We calculated the effective electron mass, mean nearest-neighbour distance and density of 7 crystals of space group R3m with HISS as implemented in the unnamed code, and the table that follows reports the values obtained.

```
crystal,electron mass (mₑ),mean nearest-neighbour distance (Å),density (g/cm³)
Al2GaIn2N5,0.239,1.934,5.70
ScSbO3,0.568,1.988,4.87
LaSbO3,0.700,2.022,4.95
Al2GaIn2P5,0.344,2.389,3.81
Al2GaIn2As5,0.096,2.478,4.91
MgGaInSe4,0.155,2.503,4.88
Al2GaIn2Sb5,0.083,2.683,5.16
```

As a rule, though not without exceptions, the crystals with a larger effective electron mass are those with a smaller mean nearest-neighbour distance. Not all crystals follow the trend, as LaSbO3 and Al2GaIn2N5 show. The effective electron mass is larger for LaSbO3 (0.700 mₑ versus 0.239 mₑ), but the mean nearest-neighbour distance of LaSbO3, 2.022 Å, is larger than that of Al2GaIn2N5, 1.934 Å.